Crystals that contain manganese: formation energy and net spin moment per atom

For 8 crystals that contain manganese, I calculated the formation energy and net spin moment per atom with PBE, using VASP 6.6.1. The values are collected below.

```
crystal,formation energy (eV/atom),net moment per atom (μB)
Mn2FePt9 (P4/mmm),-0.31,1.09
Zr9Mn7In12Tl2 (Fm-3m),-0.12,0.27
MnHI (P6_3/mmc),-0.01,1.66
Mn6GaGe (P4/mmm),-0.01,1.36
Mn3SnN (Pm-3m),-0.16,0.59
Zr3Mn2Ga6 (Pmmn),-0.46,0.35
Mn5In4Ni10Sb (R-3m),-0.09,1.05
Mn2Cu19Rh7 (P4/mmm),0.01,0.00
```

I see no clear relation between the formation energy and the net spin moment per atom in this table. Zr3Mn2Ga6 shows the lowest formation energy (−0.46 eV/atom), and Mn2Cu19Rh7 the highest (0.01 eV/atom).